## Crystals that contain selenium: bulk modulus and elastic constant C13

For 12 crystals that contain selenium, bulk modulus and elastic constant C13 were calculated with PBEsol, using the unnamed plane-wave code. The results are collected below.

| crystal | structure | bulk modulus (GPa) | C13 (GPa) |
|---|---|---|---|
| Cd3Te2Se | I-4m2 | 44.5 | 39 |
| WPbSe4 | I4_1/a | 36.0 | 30 |
| Cd6Te3Se2S | P3m1 | 46.3 | 33 |
| Nb4Se3S | P-6m2 | 161.3 | 118 |
| Ga2AgAsSe2 | I-4m2 | 62.3 | 52 |
| LiAl3As2Se2 | P-4m2 | 51.8 | 37 |
| Sr3SeS2 | P-3m1 | 50.4 | 34 |
| MgCd4Te3Se2 | R3m | 43.6 | 31 |
| Mg2SiGeSe6 | R3 | 64.0 | 38 |
| Zn3TeSeS | P3m1 | 61.7 | 36 |
| Al3CuAs2Se2 | P-4m2 | 72.7 | 57 |
| K3NaSe2O8 | P-3m1 | 30.5 | 13 |

Nb4Se3S has the highest bulk modulus in the table (161.3 GPa), and K3NaSe2O8 has the lowest bulk modulus (30.5 GPa). A higher elastic constant C13 tends to come with a higher bulk modulus. Compare Cd3Te2Se and Zn3TeSeS. With 39 GPa, the elastic constant C13 of Cd3Te2Se is higher than the 36 GPa of Zn3TeSeS, yet its bulk modulus, 44.5 GPa, is lower than 61.7 GPa.